### Single layers: calculated electron affinity, minimum direct gap and ionisation energy

For each of 9 single layers, we calculated the electron affinity, minimum direct gap and ionisation energy with r2SCAN+rVV10, using VASP 6.6.1. All calculations start from structures previously relaxed with rev-vdW-DF2.

```
crystal   electron affinity (eV)  minimum direct gap (eV)  ionisation energy (eV)
SnSO4                       3.68                     4.82                   8.485
NiPtO4                      7.01                     0.73                   7.736
MoO3                        6.89                     2.89                   8.852
SnO                         2.41                     3.60                   5.755
GeS                         3.28                     2.01                   5.256
GeSnS2                      3.81                     1.87                   4.955
BN                          0.86                     5.40                   6.050
PbBr2                       4.11                     3.60                   7.349
Sc2Ge2S5                    5.01                     1.18                   6.189
```

Of all the crystals in the table, BN has the largest minimum direct gap (5.40 eV) and NiPtO4 has the smallest minimum direct gap (0.73 eV). Crystals with a larger minimum direct gap tend to have a smaller electron affinity, though not without exceptions. The rule does not hold for every pair. Although PbBr2 has the larger minimum direct gap (3.60 eV, compared with 2.01 eV for GeS), its electron affinity of 4.11 eV is larger than the 3.28 eV of GeS.